## Crystals of space group C2/m: computed band gaps

Below you find the band gaps for 10 crystals of space group C2/m. The numbers are calculated values. We used HSE06 in the unnamed plane-wave code. The geometry of each crystal was relaxed earlier, using r2SCAN. Mean atomic mass comes straight from the chemical formula, not from the calculations.

\begin{tabular}{lrr}
\hline
crystal & mean atomic mass (u) & band gap (eV) \\
\hline
Lu2ScAlO6 & 52 & 5.5 \\
C & 12 & 4.7 \\
Ga2O3 & 37 & 4.2 \\
In2O3 & 56 & 2.5 \\
Si & 28 & 0.8 \\
Hf2Ta3 & 180 & 0.0 \\
Ni3Sn4 & 93 & 0.0 \\
Ta6Nb & 168 & 0.0 \\
Pd3Sn4 & 113 & 0.0 \\
WMo7N8 & 60 & 0.0 \\
\hline
\end{tabular}

The 3 crystals that contain oxygen have a mean band gap of 4.1 eV. For the others the mean is 0.8 eV. Crystals with a larger band gap tend to have a lower mean atomic mass. Compare Lu2ScAlO6 with Si. The band gap is 5.5 eV for Lu2ScAlO6 and 0.8 eV for Si. By the tendency, you would expect the opposite of what we find: the mean atomic mass of Lu2ScAlO6 is higher, 52 u against 28 u.